Listed below are 8 point defects in crystals that contain palladium together with their density of states near the Fermi level and distance to the site's neighbours, as calculated in VASP at the PBEsol level.

| crystal | crystal structure | defect | DOS within 0.4 eV of the Fermi level (states/eV per atom) | mean distance to neighbours (Å) |
|---|---|---|---|---|
| CaPd3O4 | Pm-3n | F-doped, cell of 32 atoms | 0.23 | 2.12 |
| CaPd2Si2 | I4/mmm | Ge-doped, cell of 25 atoms | 0.51 | 2.50 |
| NiPdSi | P-62m | 11.1% Ge | 0.28 | 2.51 |
| FeNiPdPt | Pmmm | 25% Al | 0.96 | 2.62 |
| PdPtSi2 | P2_1/m | 25% Ge | 0.26 | 2.65 |
| Pd2Si | P-62m | 11.1% Bi | 0.19 | 2.66 |
| PdPtSiGe | Pmn2_1 | 25% Bi | 0.33 | 2.87 |
| Ca2Pd3Ge | R-3m | 25% Zr | 0.51 | 3.14 |

For the distance to the site's neighbours, the extremes are Ca2Pd3Ge with 25% Zr (3.14 Å) and F-doped CaPd3O4 (2.12 Å), the former being the largest and the latter the smallest. The distance to the site's neighbours and the density of states near the Fermi level show no obvious connection across these crystals. With distances to the site's neighbours of 2.62 Å and 2.66 Å, FeNiPdPt with 25% Al and Pd2Si with 11.1% Bi are close in this respect, yet the density of states near the Fermi level is 0.96 states/eV per atom for the one and 0.19 states/eV per atom for the other.